# Point defects in crystals that contain nitrogen: maximum shift of a host atom and outward shift of the neighbours

We run the unnamed code with r2SCAN on 10 point defects in crystals that contain nitrogen and report their calculated maximum shift of a host atom and outward shift of the neighbours in the table.

\begin{tabular}{lrrrr}
\hline
crystal & crystal structure & defect & max. shift of a host atom (Å) & mean outward shift of neighbours (Å) \\
\hline
Al2Ga3InN6 & Cm & N-on-Al antisite (site 1 of 2), cell of 36 atoms & 0.318 & 0.12 \\
PdN2O6 & – & O vacancy (site 1 of 3), sheet, cell of 35 atoms & 0.135 & 0.02 \\
Zr3HfCN3 & Amm2 & C vacancy, cell of 31 atoms & 0.114 & 0.07 \\
YScGaN3 & P3m1 & Y-on-Ga antisite, cell of 24 atoms & 0.102 & 0.09 \\
Sc3AlN4 & I4/mmm & Sc-on-Al antisite, cell of 32 atoms & 0.099 & 0.07 \\
ZrHfCN & P4/mmm & Zr vacancy, cell of 31 atoms & 0.090 & 0.08 \\
AlGaAsN & P3m1 & Ga-on-Al antisite, cell of 36 atoms & 0.028 & 0.01 \\
NbN & WC type & N vacancy, cell of 35 atoms & 0.019 & 0.01 \\
Ta3NbN4 & Cmm2 & Nb-on-Ta antisite (site 1 of 2), cell of 32 atoms & 0.014 & 0.01 \\
TaNb2N3 & P-6m2 & Nb-on-Ta antisite, cell of 24 atoms & 0.014 & 0.01 \\
\hline
\end{tabular}

Where the maximum shift of a host atom is larger, the outward shift of the neighbours is usually larger too. One exception involves the O vacancy in PdN2O6 and the Zr vacancy in ZrHfCN. The maximum shift of a host atom of the O vacancy in PdN2O6 is larger (0.135 Å against 0.090 Å), but its outward shift of the neighbours is smaller (0.02 Å against 0.08 Å). Averaged over the 3 crystals that contain niobium, the maximum shift of a host atom comes to 0.016 Å, against 0.127 Å for the rest.